**Maximum gap near the Fermi level and distance to the site's neighbours of point defects in crystals that contain selenium**

For 8 point defects in crystals that contain selenium, the table gives maximum gap near the Fermi level and distance to the site's neighbours as calculated with PBE in VASP 6.6.1.

```
crystal      crystal structure                                           defect  max. gap near the Fermi level (eV)  mean distance to neighbours (Å)
Ga2CdSe4                    C2  10% Si, +1.5% biaxial strain in the (110) plane                                1.22                             2.37
ZnCd5Se5S                   Pm                                           10% Al                                0.54                             2.47
HgSe                    P3_221                       Cd-doped, cell of 24 atoms                                0.91                             2.64
Sb2Te2Se                     –                                     25% P, sheet                                0.85                             2.66
Y2MgSe4                 spinel                                           25% Hf                                1.13                             2.73
Sb2As2Te5Se                 Cm                        P-doped, cell of 30 atoms                                0.36                             2.90
BiSbTe2Se                    –                Br-doped, sheet, cell of 20 atoms                                0.42                             3.08
Pb2SeS                    R-3m                       Te-doped, cell of 28 atoms                                0.49                             3.21
```

Distance to the site's neighbours and maximum gap near the Fermi level tend to move in opposite directions, a larger distance to the site's neighbours mostly paired with a smaller maximum gap near the Fermi level. Y2MgSe4 with 25% Hf and ZnCd5Se5S with 10% Al run against this: Y2MgSe4 with 25% Hf has the larger distance to the site's neighbours (2.73 Å against 2.47 Å), yet its maximum gap near the Fermi level is larger (1.13 eV against 0.54 eV). Of all entries, Ga2CdSe4 with 10% Si has the largest maximum gap near the Fermi level (1.22 eV) and P-doped Sb2As2Te5Se the smallest (0.36 eV).